**Calculated density and mean nearest-neighbour distance for elemental crystals**

This table covers 15 elemental crystals. It shows density and mean nearest-neighbour distance. These were computed with PET-OMat-S+D3(BJ), using UPET 0.3.1.

```json
[
  {"crystal": "C", "structure": "diamond", "density (g/cm³)": 3.54, "mean nearest-neighbour distance (Å)": 1.5410},
  {"crystal": "Te", "structure": "P3_221", "density (g/cm³)": 6.47, "mean nearest-neighbour distance (Å)": 2.8876},
  {"crystal": "Se", "structure": "R-3", "density (g/cm³)": 5.06, "mean nearest-neighbour distance (Å)": 2.4066},
  {"crystal": "N", "structure": "Pa-3", "density (g/cm³)": 1.12, "mean nearest-neighbour distance (Å)": 1.1123},
  {"crystal": "O", "structure": "P4_2/mnm", "density (g/cm³)": 1.36, "mean nearest-neighbour distance (Å)": 1.2317},
  {"crystal": "Se", "structure": "P2_1/c", "density (g/cm³)": 4.43, "mean nearest-neighbour distance (Å)": 2.3603},
  {"crystal": "S", "structure": "P3_121", "density (g/cm³)": 2.32, "mean nearest-neighbour distance (Å)": 2.0768},
  {"crystal": "Te", "structure": "P3_121", "density (g/cm³)": 6.47, "mean nearest-neighbour distance (Å)": 2.8869},
  {"crystal": "Se", "structure": "P3_121", "density (g/cm³)": 5.19, "mean nearest-neighbour distance (Å)": 2.4324},
  {"crystal": "S", "structure": "P3_221", "density (g/cm³)": 2.32, "mean nearest-neighbour distance (Å)": 2.0756},
  {"crystal": "As", "structure": "R-3m", "density (g/cm³)": 5.89, "mean nearest-neighbour distance (Å)": 2.5385},
  {"crystal": "Se", "structure": "P3_221", "density (g/cm³)": 5.18, "mean nearest-neighbour distance (Å)": 2.4325},
  {"crystal": "Ge", "structure": "P6_3/mmc", "density (g/cm³)": 5.21, "mean nearest-neighbour distance (Å)": 2.4649},
  {"crystal": "Kr", "structure": "fcc", "density (g/cm³)": 2.68, "mean nearest-neighbour distance (Å)": 4.1880},
  {"crystal": "Ge", "structure": "I4/mmm", "density (g/cm³)": 4.91, "mean nearest-neighbour distance (Å)": 2.4573}
]
```

The mean nearest-neighbour distance ranges from 1.1123 Å for N to 4.1880 Å for Kr. Sort the crystals by density. The mean nearest-neighbour distance then mostly rises along the list. So a higher density tends to go with a larger mean nearest-neighbour distance. Compare Se (P3_121) with Kr. Se (P3_121) has the higher density: 5.19 g/cm³ against 2.68 g/cm³. Its mean nearest-neighbour distance is smaller, though: 2.4324 Å against 4.1880 Å.